## Table of distance to the site's neighbours and change in volume per atom, point defects in crystals that contain lithium

Calculation setup: PBEsol, code GPAW 26.7.0. The table gives distance to the site's neighbours and change in volume per atom for 8 point defects in crystals that contain lithium.

```
crystal      crystal structure                                                               defect  mean distance to neighbours (Å)  change in volume (%)
LiBi                    P4/mmm                                                               25% Zn                             3.21                 -0.21
Li11Mg                   P-6m2                                           Cu-doped, cell of 48 atoms                             2.93                 -2.59
Li2CdPd                Heusler                                           Sb-doped, cell of 32 atoms                             2.75                  2.79
NaLiPd6                   C2/m                      16.7% Pt, +2% biaxial strain in the (001) plane                             2.75                  0.32
LiZn3                 P6_3/mmc                                                             8.33% Ag                             2.70                  1.69
Li8AlGa3Rh4              P-43m                                           Cd-doped, cell of 32 atoms                             2.68                  1.81
LiH                       R-3m  Mg-doped, −2.4% biaxial strain in the (111) plane, cell of 54 atoms                             1.95                  0.48
LiBC                  P6_3/mmc                                           Zn-doped, cell of 54 atoms                             1.85                  3.10
```

In most cases, the crystal with the larger distance to the site's neighbours has the smaller change in volume per atom. Compare Sb-doped Li2CdPd with Mg-doped LiH: distance to the site's neighbours 2.75 Å against 1.95 Å, so Sb-doped Li2CdPd has the larger distance to the site's neighbours. Its change in volume per atom, 2.79 %, is still larger than the 0.48 % of Mg-doped LiH. Of all entries, Zn-doped LiBC has the largest change in volume per atom, at 3.10 %. Cu-doped Li11Mg has the smallest, at -2.59 %.